Here we look at 13 crystals that contain carbon. The table shows their mean nearest-neighbour distance and density. We calculated these values with PET-OMat-S, using UPET. One column is different from the others. The mean atomic mass comes from the formula, not from the calculations.

| crystal | mean nearest-neighbour distance (Å) | density (g/cm³) | mean atomic mass (u) |
|---|---|---|---|
| HfNb2VC4 (R3m) | 2.21 | 8.7 | 57.9 |
| Cd2Fe3Ni3C2 (P4mm) | 2.08 | 8.5 | 59.2 |
| Si4GeSn2C5 (Pm) | 1.97 | 4.8 | 40.2 |
| ZrVCN (P4/mmm) | 2.16 | 6.3 | 42.0 |
| Zr3CN2 (I4/mmm) | 2.30 | 7.0 | 52.3 |
| Si4Ge5Sn3C4 (Cm) | 2.15 | 5.3 | 55.0 |
| VWCN (P2/m) | 2.11 | 11.3 | 65.2 |
| Ge2Pb3C (I-4m2) | 2.59 | 7.6 | 129.8 |
| GeSnC2 (P-4m2) | 2.08 | 6.3 | 53.8 |
| Si5Pb3C4 (P3m1) | 2.07 | 6.3 | 67.5 |
| Ta2NbVC2 (P3m1) | 2.15 | 11.0 | 88.3 |
| Mn6Co2CN (P4/mmm) | 2.05 | 7.2 | 47.4 |
| Ta3P2C (R32) | 2.43 | 11.7 | 102.8 |

Which crystal has the highest density? The answer is Ta3P2C, with 11.7 g/cm³. The lowest density is found for Si4GeSn2C5, with 4.8 g/cm³. A pattern appears when we sort by mean atomic mass. As the mean atomic mass becomes higher, the density mostly becomes higher. Some crystals may break the pattern. Be careful with this trend. For Ge2Pb3C, the mean atomic mass is 129.8 u and the density is 7.6 g/cm³. For VWCN, the mean atomic mass is 65.2 u and the density is 11.3 g/cm³. Here the higher mean atomic mass comes with a density that is lower. Density depends on two things. One is the mean atomic mass. The other is the volume per atom. The atoms of Ge2Pb3C are heavier than those of VWCN. But they also take up more room, 28.339 Å³ against 9.597 Å³. That larger volume is why Ge2Pb3C is the less dense crystal. Here is one more case that does not follow the tendency. It concerns Si4Ge5Sn3C4 and Mn6Co2CN. Si4Ge5Sn3C4 has a higher mean atomic mass than Mn6Co2CN (55.0 u and 47.4 u). But Si4Ge5Sn3C4 has a lower density (5.3 g/cm³ and 7.2 g/cm³). The atoms of Si4Ge5Sn3C4 are heavier than those of Mn6Co2CN. Even so, Si4Ge5Sn3C4 is the less dense crystal. The reason is the room its atoms take up. The volume per atom is 17.138 Å³ for Si4Ge5Sn3C4 and 10.944 Å³ for Mn6Co2CN. Density is mean atomic mass divided by volume per atom, so the larger volume decides it. Some crystals contain silicon. There are 3 of them. On average, their density is 5.5 g/cm³. For the others, the average is 8.6 g/cm³.